### The work function and density of states near the Fermi level of selected films that contain palladium, as calculated

For 10 films that contain palladium, we report the work function and density of states near the Fermi level as obtained from calculations with r2SCAN+SOC, run in the unnamed code. The geometries come from an earlier relaxation with r2SCAN and were kept as they were for the present calculations.

| crystal | crystal structure | film | work function (eV) | DOS within 0.2 eV of the Fermi level (states/eV per atom) |
|---|---|---|---|---|
| PdPtSiGe(010) | Pmc2_1 | 6.1 Å | 4.3 | 0.4 |
| ScInPdPt(110) | F-43m | 6.9 Å | 4.2 | 0.5 |
| MgPd2Pt5(100) | I4/mmm | 7.8 Å | 5.0 | 1.0 |
| V4Pd5(001) | I4/mmm | 3.7 Å | 4.4 | 1.1 |
| Ti2Pd(101) | I4/mmm | 5.9 Å | 3.5 | 1.2 |
| TaPd8(100) | I4/mmm | 16.5 Å | 4.7 | 0.8 |
| ThPd2H2(11-20) | P6/mmm | 9.2 Å | 3.9 | 0.4 |
| SrPdP(11-20) | P6_3/mmc | 8.2 Å | 3.5 | 0.6 |
| BaPdSiGe2(100) | I4mm | 9.0 Å | 3.6 | 0.4 |
| ThPd(001) | Pnma | 11.6 Å | 3.0 | 1.0 |

Among the crystals listed, the largest work function belongs to MgPd2Pt5(100) (5.0 eV) and the smallest work function to ThPd(001) (3.0 eV). The work functions do not follow the densities of states near the Fermi level in any clear way across this set.